A look at density, band gap and volume per atom in crystals of four elements

Using SIESTA and PBEsol+D3(BJ), we calculated the density, band gap and volume per atom for 13 crystals of four elements, and the table shows the results. Mean atomic masses need no calculations of this kind, since the formula fixes them.

| crystal | structure | density (g/cm³) | band gap (eV) | volume per atom (Å³) | mean atomic mass (u) |
|---|---|---|---|---|---|
| Zn3HgTe2Se2 | P3m1 | 6.309 | 0.0 | 26.645 | 101 |
| AlHgAsSe | R3m | 6.336 | 0.5 | 24.995 | 95 |
| In4SbAs2P | Amm2 | 5.518 | 0.0 | 28.659 | 95 |
| AlIn2SbAs2 | Imm2 | 5.215 | 0.2 | 28.034 | 88 |
| In3AsPN | Imm2 | 5.762 | 0.0 | 22.305 | 77 |
| MgZnGe2As4 | I-4 | 4.783 | 0.4 | 23.201 | 67 |
| CaBiS2F | P4/nmm | 5.362 | 0.8 | 20.574 | 66 |
| SrBiSbO6 | P312 | 6.201 | 1.4 | 15.305 | 57 |
| Na2La2NCl5 | I4/mmm | 3.295 | 0.0 | 25.956 | 52 |
| Mg2SiPbP4 | I-4 | 3.666 | 0.8 | 23.088 | 51 |
| Na2MgSeS | I2_12_12_1 | 2.405 | 2.6 | 25.036 | 36 |
| CaCdS2O8 | Amm2 | 3.934 | 3.5 | 12.121 | 29 |
| H6CNF | R3m | 1.176 | 6.3 | 8.014 | 6 |

There is a clear tendency here for a higher mean atomic mass to come with a higher density. Not every crystal fits. AlIn2SbAs2 has a mean atomic mass of 88 u and SrBiSbO6 one of 57 u, so the mean atomic mass of AlIn2SbAs2 is higher. Yet the density of AlIn2SbAs2 is lower: 5.215 g/cm³ against 6.201 g/cm³. The heavier atoms of AlIn2SbAs2 would, on their own, make it denser than SrBiSbO6. What turns this around is the volume per atom, 28.034 Å³ for AlIn2SbAs2 and 15.305 Å³ for SrBiSbO6. Density is mean atomic mass divided by that volume, so AlIn2SbAs2 ends up the less dense of the two. Averaged over the 3 crystals that contain nitrogen, the density is 3.411 g/cm³. Averaged over all the others, it is 4.973 g/cm³. AlHgAsSe has the highest density in the table, at 6.336 g/cm³, and H6CNF the lowest, at 1.176 g/cm³.